### Maximum atomic spin moment, defect formation energy and gap between filled and empty levels for a set of point defects in crystals that contain oxygen

Calculations with LDA in VASP gave the maximum atomic spin moment, defect formation energy and gap between filled and empty levels of the 11 point defects in crystals that contain oxygen in this table.

```
crystal	crystal structure	defect	max. spin moment of an atom (μB)	defect formation energy (eV)	gap between filled and empty levels (eV)
Ba2CaWO6	I4/m	Ba vacancy, cell of 29 atoms	0.227	9.52	0.0
ZrHfO4	P-4m2	Hf vacancy, +2.4% biaxial strain in the (001) plane, cell of 47 atoms	0.466	17.11	0.0
La3YO6	Cm	La vacancy (site 2 of 3), cell of 29 atoms	0.235	13.00	0.0
GePbO4	Pmn2_1	Ge vacancy, cell of 23 atoms	0.711	11.82	0.0
AgTcO4	I4_1/a	Ag vacancy, cell of 23 atoms	0.191	1.56	0.0
MgZnO2	P3m1	Zn vacancy, +1.5% biaxial strain in the (0001) plane, cell of 35 atoms	0.212	6.09	0.0
La3LuO6	Cm	La vacancy (site 3 of 3), cell of 29 atoms	0.308	12.81	0.0
MgAl2O4	spinel	Mg vacancy, cell of 27 atoms	0.353	9.57	0.0
NaLiNb2O6	R3	Na-on-Nb antisite (site 2 of 2), cell of 40 atoms	0.585	13.67	0.0
ZrTiPb2O6	P4mm	O vacancy (next to 1 Ti), cell of 29 atoms	0.028	5.54	0.0
Ge4SN4O	Cm	N vacancy (site 2 of 2), cell of 29 atoms	0.168	3.21	0.1
```

Crystals with a higher defect formation energy mostly have a larger maximum atomic spin moment. An exception: the Hf vacancy in ZrHfO4 has a higher defect formation energy than the Ge vacancy in GePbO4 (17.11 eV against 11.82 eV), and still its maximum atomic spin moment of 0.466 μB is smaller than that of the Ge vacancy in GePbO4, 0.711 μB.

Neutral defects only, with energies for exchange of atoms with the pure elements.